We calculated the band gaps of 8 crystals of space group P1 at the PBE+D3(BJ) level with GPAW. The values are listed in the table below. Structural relaxation had been carried out with PBE before the present calculations. We note that the mean atomic mass follows from the composition and was not computed.

```
crystal       mean atomic mass (u)  band gap (eV)
MgZn2CdO4                     41.4          0.897
MgZn3Si4N8                    27.8          3.271
Mg3ZnSi4N8                    22.7          3.603
Si2GeSnO8                     31.3          2.957
AlGa2InSb4                    96.0          0.000
CdSiGeSnO7                    40.3          2.124
AlGaIn2As2P2                  67.3          0.563
SiGe3N4O2                     33.4          3.087
```

The band gap ranges from 0.000 eV for AlGa2InSb4 to 3.603 eV for Mg3ZnSi4N8. As a rule, though not in every case, the band gap is smaller for crystals whose mean atomic mass is higher. The trend does not hold for SiGe3N4O2 and Si2GeSnO8. The mean atomic mass is higher for SiGe3N4O2 (33.4 u) than for Si2GeSnO8 (31.3 u), but the band gap of SiGe3N4O2, 3.087 eV, is larger than the 2.957 eV of Si2GeSnO8. Taking the 5 entries that contain silicon separately, we obtain a mean band gap of 3.008 eV, against 0.487 eV for the rest of the table.